# Comparing maximum atomic spin moment and mean nearest-neighbour distance across sheets that contain iron

Here we look at 13 sheets that contain iron. For each one the table gives maximum atomic spin moment and mean nearest-neighbour distance, calculated with rev-vdW-DF2 using VASP.

```
crystal                       form  max. spin moment of an atom (μB)  mean nearest-neighbour distance (Å)
Fe2PBr                    2 layers                              2.26                                2.349
MnFeCl4                   2 layers                              4.41                                2.479
FeNiCl4                   2 layers                              3.54                                2.407
FeClO                 single layer                              3.36                                2.049
FeBr2      turned 180°, Br over Br                              3.45                                2.601
MnFeTe2               single layer                              2.09                                2.567
FeCl3                     2 layers                              3.83                                2.385
AlFeCl2O2                 2 layers                              3.43                                2.039
FeTe                      4 layers                              1.98                                2.561
TiFeCl6               single layer                              3.56                                2.374
FeI2                  single layer                              3.36                                2.803
Fe2AsCl               single layer                              2.29                                2.424
CdFeCl4                   2 layers                              3.51                                2.506
```

The mean nearest-neighbour distance and the maximum atomic spin moment show no clear relation in this table. The mean nearest-neighbour distance is largest for FeI2 (2.803 Å) and smallest for AlFeCl2O2 (2.039 Å). FeNiCl4 has a mean nearest-neighbour distance of 2.407 Å and Fe2AsCl one of 2.424 Å, so the two are nearly equal in this respect. Their maximum atomic spin moment tells a different story: 3.54 μB for FeNiCl4, 2.29 μB for Fe2AsCl.